In this table you will find 10 crystals of four elements. I computed their effective hole mass, effective electron mass and band gap with AM05, running SIESTA. The crystal structures had been relaxed beforehand with a different method, PBEsol. The mean atomic mass is taken from the formula, so it is not a calculated result like the rest of the table.

| crystal | structure | hole mass (mₑ) | electron mass (mₑ) | mean atomic mass (u) | band gap (eV) |
|---|---|---|---|---|---|
| ScAl2GaN4 | Cm | 2.12 | 0.29 | 28.08 | 3.098 |
| YSc6Ga3N10 | Pm | 0.48 | 0.40 | 35.39 | 0.758 |
| SiGe3Sn2N8 | C2/m | 0.71 | 0.19 | 42.53 | 0.905 |
| YSc2InN4 | Pmm2 | 0.36 | 0.25 | 43.71 | 0.622 |
| LuAlGa2O6 | R3 | 1.98 | 0.32 | 43.74 | 3.114 |
| BaHfAl2O6 | Imm2 | 1.30 | 1.44 | 46.58 | 3.796 |
| Sr3Zr2SnO9 | P4/mmm | 1.44 | 0.42 | 47.20 | 2.802 |
| Ba3ZrTi2O9 | P-3m1 | 1.13 | 0.57 | 49.53 | 2.088 |
| Al3Ga3As5P | Cm | 0.18 | 0.13 | 57.97 | 1.405 |
| Al2GaIn2As5 | R3m | 0.11 | 0.04 | 72.79 | 0.307 |

Broadly, I see effective hole mass and band gap rising and falling together here, in the sense that a larger effective hole mass tends to come with a larger band gap. Compare ScAl2GaN4 and BaHfAl2O6. The effective hole mass is 2.12 mₑ for ScAl2GaN4 and 1.30 mₑ for BaHfAl2O6, the band gap 3.098 eV and 3.796 eV. Here the crystal with the larger effective hole mass has the smaller band gap, contrary to the trend. Of the crystals in the table, 4 contain oxygen. Their mean effective hole mass is 1.46 mₑ, against 0.66 mₑ for the remaining ones.